This table holds calculated estimated Vickers hardness and volume per atom for 10 crystals that contain arsenic. The method is PET-OMat-S, and the program is UPET 0.3.1.

```
crystal,estimated Vickers hardness (GPa),volume per atom (Å³)
AlGa2In2As4P (Cm),5.0,25.3
Al8SbAs7 (Pm),5.8,24.3
Al3BAs2P2 (Fmm2),8.3,19.5
Ga2In2Sb3As (R3m),3.5,31.5
Ga3InAsN3 (Cm),7.6,15.5
Ga3As2P (I-4m2),6.1,22.8
Al2InAs2N (I-4m2),5.4,19.7
Al6Sb3AsP2 (Cm),4.8,25.8
GaInAs2 (P-4m2),4.4,26.7
Ga4In2As3P3 (P1),5.4,24.1
```

Crystals with a higher estimated Vickers hardness mostly have a smaller volume per atom. Al2InAs2N and Al8SbAs7 are one counterexample. The estimated Vickers hardness of Al8SbAs7 (5.8 GPa) is higher than that of Al2InAs2N (5.4 GPa), but the volume per atom of Al8SbAs7 (24.3 Å³) is larger than that of Al2InAs2N (19.7 Å³).